The table below lists mean nearest-neighbour distance, band gap and density for 6 crystals that contain boron. All values were calculated with SOGGA11 in VASP.

| crystal | structure | mean nearest-neighbour distance (Å) | band gap (eV) | density (g/cm³) |
|---|---|---|---|---|
| Pd2B | I4/mcm | 2.3443 | 0.0 | 10.2 |
| B3PN2 | Imm2 | 1.6312 | 0.3 | 3.4 |
| NiPdB | P4/mbm | 2.1610 | 0.0 | 9.0 |
| NiPdB | P4/nbm | 2.1565 | 0.0 | 9.0 |
| BP | wurtzite | 1.9479 | 0.5 | 3.0 |
| CuBSe2 | I-42d | 2.1517 | 1.0 | 5.7 |

As a general tendency, the mean nearest-neighbour distance is larger in crystals whose density is higher. B3PN2 and BP go against this trend: B3PN2 has the higher density of the two (3.4 g/cm³ against 3.0 g/cm³), yet its mean nearest-neighbour distance is smaller (1.6312 Å against 1.9479 Å).